## Formation energies computed for a set of crystals that contain niobium

The table lists the formation energies of 13 crystals that contain niobium, calculated with r2SCAN in VASP 6.6.1. Mean atomic masses were taken from the formulas and did not come from the calculations.

```
crystal      structure  mean atomic mass (u)  formation energy (eV/atom)
NbAlO4            Pbcn                  30.6                       -3.14
Ti2TaNbV2N6         C2                  46.3                       -1.43
ScNbP2          Pmc2_1                  50.0                       -0.97
ZrNb2N3         P4/mmm                  53.2                       -1.42
TiTaNbN3          C2/c                  60.6                       -1.42
NbVNi4            Pmmn                  63.1                       -0.21
TiTa2NbN4          R3m                  69.8                       -1.28
NbWCN               Pm                  75.7                       -0.41
NbCu         NiAs type                  78.2                        0.57
NbTlS3            Pnma                  78.7                       -0.93
Nb2Mo3          I4/mmm                  94.7                       -0.09
Ta3Nb3As5P          Cm                 102.3                       -0.77
Nb2NiPt           Pmm2                 109.9                       -0.38
```

As a tendency, the formation energy was higher for crystals with a higher mean atomic mass. Against this tendency, the formation energy of NbTlS3 (-0.93 eV/atom) was lower than that of NbVNi4 (-0.21 eV/atom), even though its mean atomic mass was higher (78.7 u against 63.1 u). The comparison of Ta3Nb3As5P with NbCu gave another exception. Ta3Nb3As5P had the higher mean atomic mass, at 102.3 u against 78.2 u, and yet its formation energy was lower, at -0.77 eV/atom against 0.57 eV/atom.